The table below lists the formation energy, volume per atom and Poisson's ratio of 17 crystals of space group P4/mmm, all calculated with MACE-MPA-0 in MACE.

| crystal | formation energy (eV/atom) | volume per atom (Å³) | Poisson's ratio |
|---|---|---|---|
| Ba2YTaO6 | -3.18 | 15.79 | 0.266 |
| Sr2TaAlO6 | -3.17 | 12.45 | 0.242 |
| ZrTiPb2O6 | -2.47 | 13.70 | 0.295 |
| Zr2CO | -1.77 | 12.57 | 0.301 |
| ZrCrN2 | -1.01 | 10.73 | 0.299 |
| ZrGeN2 | -0.46 | 12.26 | 0.354 |
| ZrHfSiC | -0.34 | 16.23 | 0.240 |
| TaNbRu2 | -0.28 | 16.23 | 0.354 |
| ZrTaSiC | -0.24 | 15.11 | 0.257 |
| TiVSi2 | -0.23 | 15.01 | 0.321 |
| ScCrGa2 | -0.22 | 16.58 | 0.272 |
| Nb2FeRu | -0.14 | 15.35 | 0.401 |
| Fe2CoNi | 0.00 | 11.49 | 0.351 |
| NbAlC2 | 0.02 | 10.98 | 0.310 |
| Co4Ni5Mo3 | 0.03 | 11.76 | 0.307 |
| Co3Cu | 0.09 | 11.20 | 0.292 |
| AgRu3 | 0.36 | 14.81 | 0.288 |

Within this table, knowing the volume per atom of a crystal does not help to predict its Poisson's ratio in any clear way. The largest volume per atom belongs to ScCrGa2, at 16.58 Å³. At the other end sits ZrCrN2, whose volume per atom of 10.73 Å³ is the smallest in the table. Splitting the table into two groups helps. Those that contain cobalt, 3 crystals in all, average 11.48 Å³ in volume per atom, compared with 14.13 Å³ for the rest.